# Band gaps for a set of crystals that contain gallium

Below are calculated values of band gaps for 9 crystals that contain gallium. The calculations used LDA (VWN) in FLEUR MaX-R8.1. Before these calculations, each structure had been relaxed with PBE. The mean atomic mass is not a calculated result. It follows from the formula.

| crystal | mean atomic mass (u) | band gap (eV) |
|---|---|---|
| ScGaO3 (Pnma) | 32.54 | 3.990 |
| GaAlN2 (Pmc2_1) | 31.18 | 2.851 |
| GaAlP2 (R3m) | 39.66 | 1.477 |
| Sc2GaInN4 (Fmmm) | 41.31 | 1.378 |
| YGaN2 (P3m1) | 46.66 | 0.811 |
| LiGaSeS (P3m1) | 46.92 | 0.711 |
| AlGaIn2Sb4 (P-4m2) | 101.67 | 0.000 |
| GaIr (CsCl type) | 130.97 | 0.000 |
| MnGaNi2 (Heusler) | 60.51 | 0.000 |

The band gap tends to fall as the mean atomic mass rises. Some crystals do not follow this. ScGaO3 has a higher mean atomic mass than GaAlN2, at 32.54 u against 31.18 u. Yet its band gap is larger, at 3.990 eV against 2.851 eV.